We calculated the Young's modulus, longitudinal speed of sound, density and mean nearest-neighbour distance of 12 crystals of space group Cm with PET-OMat-S+D3(BJ) in UPET 0.3.1, and the results are listed below.

```
crystal	Young's modulus (GPa)	longitudinal speed of sound (km/s)	density (g/cm³)	mean nearest-neighbour distance (Å)
CsKSe3	19	2.501	4.0	2.8313
Cd3PbSe4	26	2.679	6.2	2.6759
Mg4Te3S	33	3.965	3.6	2.6110
Al3In3Bi3As2P	62	3.751	5.7	2.5385
GaIn5As6	68	4.072	5.5	2.5693
In2AsP	72	4.319	5.2	2.5761
Y2VInO7	74	5.535	4.4	1.9280
Al3In3As2P4	91	5.366	4.1	2.4205
Al2Ga5InP8	114	6.070	3.8	2.3663
Ti3VO8	156	8.239	3.7	1.8476
Ti2TaVO8	163	7.163	5.0	1.8817
Sc5GaInN7	310	8.264	5.4	2.2052
```

Of all the crystals in the table, Sc5GaInN7 has the highest longitudinal speed of sound at 8.264 km/s, while CsKSe3 has the lowest longitudinal speed of sound at 2.501 km/s. As a rule of thumb, the longitudinal speed of sound tends to be higher where the Young's modulus is higher. There are exceptions. Not every crystal fits, though. Al3In3Bi3As2P has a higher Young's modulus than Mg4Te3S (62 GPa against 33 GPa), yet a lower longitudinal speed of sound (3.751 km/s against 3.965 km/s). The 3 crystals that contain vanadium have a mean longitudinal speed of sound of 6.979 km/s. The others average 4.554 km/s.